# Computed formation energy, density of states near the Fermi level, mean nearest-neighbour distance and minimum optical phonon frequency across crystals of space group Pmmm

For 9 crystals of space group Pmmm, the formation energy, density of states near the Fermi level, mean nearest-neighbour distance and minimum optical phonon frequency were calculated in SIESTA 5.4.2 at the PBE level and are listed below.

```
crystal   formation energy (eV/atom)  DOS within 0.2 eV of the Fermi level (states/eV per atom)  mean nearest-neighbour distance (Å)  min. optical phonon at Γ (cm⁻¹)
NiS3                            0.07                                                      0.528                                2.421                           140.07
InNiAu2                         0.00                                                      0.605                                2.873                            60.66
FeCoNiPd                       -0.03                                                      0.768                                2.563                           137.19
FeNiPdPt                       -0.16                                                      0.797                                2.663                           111.45
Ti2ZnSn                        -0.24                                                      0.804                                2.807                           103.76
TiTaAl2                        -0.33                                                      0.652                                2.825                            86.47
Ti3WSi4                        -0.38                                                      0.604                                2.580                            46.95
Ti3TaSi4                       -0.46                                                      0.612                                2.609                            59.10
Ti3VSi4                        -0.48                                                      0.643                                2.584                            81.79
```

Formation energy and minimum optical phonon frequency tend to rise together here, with some exceptions. Compare InNiAu2 with Ti2ZnSn. The formation energy of InNiAu2 is higher (0.00 eV/atom against -0.24 eV/atom), yet its minimum optical phonon frequency (60.66 cm⁻¹) is lower than that of Ti2ZnSn (103.76 cm⁻¹). Of all entries, NiS3 has the highest minimum optical phonon frequency at 140.07 cm⁻¹, while Ti3WSi4 has the lowest at 46.95 cm⁻¹.